## Calculated bulk modulus, elastic constant C33, elastic constant C44 and Debye temperature for crystals of space group R3c

For 9 crystals of space group R3c I calculated the bulk modulus, elastic constant C33, elastic constant C44 and Debye temperature with MACE-MPA-0 in MACE. The results are in the table that follows.

```
crystal   bulk modulus (GPa)  C33 (GPa)  C44 (GPa)  elastic Debye temperature (K)
AlInSe3                61.37         95       16.8                            232
InBiC3N6               65.82        240       19.3                            265
AlInS3                 80.67        126       25.2                            347
YGaO3                 121.65        121       58.1                            473
YInO3                 145.14        187       59.2                            430
AlInO3                167.23        232       84.4                            590
ScGaO3                168.63        237       70.5                            585
MnSnO3                169.78        216       66.6                            484
CuSiO3                228.82        359       80.4                            703
```

Sorting the table by Debye temperature puts most crystals in a similar order by elastic constant C44, so a higher Debye temperature usually means a higher elastic constant C44. I find that YGaO3 and YInO3 break the tendency. YGaO3 has the higher Debye temperature (473 K to 430 K), while its elastic constant C44, 58.1 GPa, is lower than that of YInO3, 59.2 GPa. No crystal in the table exceeds CuSiO3 in Debye temperature (703 K), and none falls below AlInSe3 (232 K). I split the table into the 6 crystals that contain oxygen and the remainder. The mean Debye temperature is 544 K in the first group and 281 K in the second. Along the series AlInO3 590 K, AlInS3 347 K, AlInSe3 232 K, only one element changes, moving down its group, and the Debye temperature falls at every step.